### Selected crystals that contain palladium and their calculated Fermi velocity and density of states near the Fermi level

Listed below are 16 crystals that contain palladium together with their Fermi velocity and density of states near the Fermi level. These quantities were computed with PBEsol, and the calculations were run in FLEUR. The mean atomic mass follows from the formula of each compound and is included for reference, not as a calculated result.

| crystal | structure | mean atomic mass (u) | mean Fermi velocity (×10⁵ m/s) | DOS within 0.2 eV of the Fermi level (states/eV per atom) |
|---|---|---|---|---|
| LiCdPd2 | Heusler | 83.0 | 10.1 | 0.187 |
| HgPd | P4/mmm | 153.5 | 9.9 | 0.257 |
| LiIn2Pd | Heusler | 85.8 | 10.5 | 0.261 |
| AlAg2Pd | F-43m | 87.3 | 11.5 | 0.316 |
| Li2InPd | F-43m | 58.8 | 8.9 | 0.370 |
| InAu2Pd | P4/mmm | 153.8 | 7.0 | 0.423 |
| InPd3 | I4/mmm | 108.5 | 6.0 | 0.442 |
| ScAlPd2 | Heusler | 71.2 | 6.4 | 0.474 |
| ScPd2Sn | Heusler | 94.1 | 4.9 | 0.482 |
| PdPtTe2 | P-3m1 | 139.2 | 5.8 | 0.514 |
| Pd2Si | antifluorite | 80.3 | 5.6 | 0.579 |
| LuPd3 | Cu3Au type | 123.6 | 4.0 | 0.593 |
| ScPd3 | Cu3Au type | 91.1 | 3.7 | 0.663 |
| CoPd | WC type | 82.7 | 3.4 | 1.007 |
| CoNiPd2 | P3m1 | 82.6 | 2.8 | 1.221 |
| Pd2Pt | P-3m1 | 136.0 | 3.1 | 1.879 |

- The values of the Fermi velocity span the interval between 2.8 ×10⁵ m/s, found for CoNiPd2, and 11.5 ×10⁵ m/s, found for AlAg2Pd.
- As a rule, though with some deviations, the crystals whose density of states near the Fermi level is higher are those whose Fermi velocity is lower.
- One deviation concerns AlAg2Pd and LiCdPd2. The density of states near the Fermi level is higher for AlAg2Pd, at 0.316 states/eV per atom against 0.187 states/eV per atom, but the Fermi velocity of AlAg2Pd, 11.5 ×10⁵ m/s, is higher than that of LiCdPd2, 10.1 ×10⁵ m/s.
- Among the crystals in the table, 3 contain lithium. Their mean Fermi velocity is 9.8 ×10⁵ m/s, compared with 5.7 ×10⁵ m/s for the remainder.